## Crystals of space group P4/nmm that contain selenium: computed lattice parameter a and formation energy

The table below covers 6 crystals of space group P4/nmm that contain selenium. Its columns give the lattice parameter a and formation energy. None of these values was measured. They come from MACE-MPA-0+D3(BJ) calculations in MACE. No calculation is behind the mean atomic mass. You can read it off the formula.

| crystal | a (Å) | formation energy (eV/atom) | mean atomic mass (u) |
|---|---|---|---|
| LaBiSe2O | 4.13 | -1.87 | 104.4 |
| LiSbSe2 | 4.01 | -0.66 | 71.7 |
| Sb2Se2O | 3.93 | -0.66 | 83.5 |
| CuBiSeO | 3.92 | -0.79 | 91.9 |
| As2Se2O | 3.64 | -0.32 | 64.8 |
| ZrSiSe | 3.61 | -1.21 | 66.1 |

The lattice parameter a spans a range from 3.61 Å for ZrSiSe to 4.13 Å for LaBiSe2O. In most cases a larger lattice parameter a goes with a higher mean atomic mass. LiSbSe2 and CuBiSeO break the pattern. LiSbSe2 has the larger lattice parameter a, at 4.01 Å against 3.92 Å. Its mean atomic mass, 71.7 u, is lower than the 91.9 u of CuBiSeO.